# Results for crystals of space group P3m1 that contain oxygen: effective electron mass, band gap and effective hole mass

The following table holds calculated effective electron mass, band gap and effective hole mass for 7 crystals of space group P3m1 that contain oxygen. The calculations used PBE and were run in CP2K 2026.2. Relaxation of the crystal structures had been done with PBEsol before the present calculations. The mean atomic mass is not a result of the calculations but follows directly from the formula.

| crystal | electron mass (mₑ) | mean atomic mass (u) | band gap (eV) | hole mass (mₑ) |
|---|---|---|---|---|
| LaY3O6 | 0.9 | 50.16 | 4.067 | 1.11 |
| LaLu3O6 | 1.3 | 75.98 | 3.952 | 1.26 |
| Mg3ZnO4 | 0.3 | 25.29 | 2.122 | 1.00 |
| Hf2SiGeO8 | 0.6 | 48.81 | 3.738 | 1.46 |
| MgZn2CdO4 | 0.2 | 41.43 | 0.437 | 0.69 |
| CaZnCd2O4 | 0.1 | 49.28 | 0.504 | 0.88 |
| MgZn4O5 | 0.2 | 36.58 | 0.971 | 0.69 |

On the whole, a larger effective electron mass goes with a larger band gap. LaLu3O6 and LaY3O6 go against this tendency: LaLu3O6 has the larger effective electron mass of the two (1.3 mₑ against 0.9 mₑ), yet its band gap, 3.952 eV, is smaller than that of LaY3O6, 4.067 eV. With 4.067 eV, LaY3O6 has the largest band gap of all, while the band gap of MgZn2CdO4, 0.437 eV, is the smallest in the table.